### Crystals of space group P6_3/mmc compared by densities of states near the Fermi level

For a first look at crystals of space group P6_3/mmc, the table shows the densities of states near the Fermi level of 7 of them, as calculated with MS-B86bl in VASP 6.6.1. A different method, r2SCAN, was used earlier to relax the crystal structures. One column is different from the rest: the mean atomic mass follows from the formula and is not a calculated result.

| crystal | mean atomic mass (u) | DOS within 0.2 eV of the Fermi level (states/eV per atom) |
|---|---|---|
| VRu3 | 89 | 1.35 |
| InCu3 | 76 | 0.31 |
| AlCu3 | 54 | 0.30 |
| VRh3 | 90 | 0.55 |
| V2GaC | 46 | 0.57 |
| InCu2 | 81 | 0.17 |
| NiCu3 | 62 | 0.49 |

Of all the crystals in the table, VRu3 has the highest density of states near the Fermi level, 1.35 states/eV per atom, and InCu2 has the lowest, 0.17 states/eV per atom. In this table, the mean atomic mass and the density of states near the Fermi level are not related in any clear way.